**Data set: point defects in crystals that contain selenium and their change in volume per atom, distance to the site's neighbours and maximum atomic spin moment**

We consider 10 point defects in crystals that contain selenium. For each of them, change in volume per atom, distance to the site's neighbours and maximum atomic spin moment were calculated with r2SCAN+rVV10, using the unnamed plane-wave code.

```
crystal     crystal structure                      defect  change in volume (%)  mean distance to neighbours (Å)  max. spin moment of an atom (μB)
SnSe2               CdI2 type  Cu-doped, cell of 27 atoms                 -1.86                            2.547                             0.255
InSe                 P6_3/mmc   B-doped, cell of 32 atoms                 -1.18                            2.272                             0.296
GaSe                 P6_3/mmc  Ni-doped, cell of 32 atoms                 -1.24                            2.312                             0.809
GeBiSb3Se7               P3m1  Ti-doped, cell of 48 atoms                 -0.53                            2.674                             0.879
InCuSe2                 I-42d                      25% Ni                 -0.19                            2.374                             0.889
Bi2SeO2                I4/mmm  Mo-doped, cell of 25 atoms                 -0.38                            2.125                             1.719
V2Mo2Te7Se               P3m1                    16.7% Fe                 -0.18                            2.642                             2.333
ZnSe              zinc blende  Fe-doped, cell of 54 atoms                  0.02                            2.439                             3.423
MgMnCr4Se8              F-43m  Cd-doped, cell of 28 atoms                  1.75                            2.741                             4.307
MnGa2Se4                  I-4  Ag-doped, cell of 35 atoms                 -0.04                            2.600                             4.381
```

Look at the column for the change in volume per atom. Its largest entry, 1.75 %, is that of Cd-doped MgMnCr4Se8. Its smallest entry, -1.86 %, is that of Cu-doped SnSe2. The maximum atomic spin moment and the change in volume per atom go roughly hand in hand here. A larger maximum atomic spin moment generally comes with a larger change in volume per atom. Ni-doped GaSe and B-doped InSe run against this tendency. Although Ni-doped GaSe has the larger maximum atomic spin moment (0.809 μB, compared with 0.296 μB for B-doped InSe), its change in volume per atom of -1.24 % is smaller than the -1.18 % of B-doped InSe. The maximum atomic spin moment hardly separates Cd-doped MgMnCr4Se8 from Ag-doped MnGa2Se4: 4.307 μB against 4.381 μB. The change in volume per atom separates them clearly: 1.75 % against -0.04 %.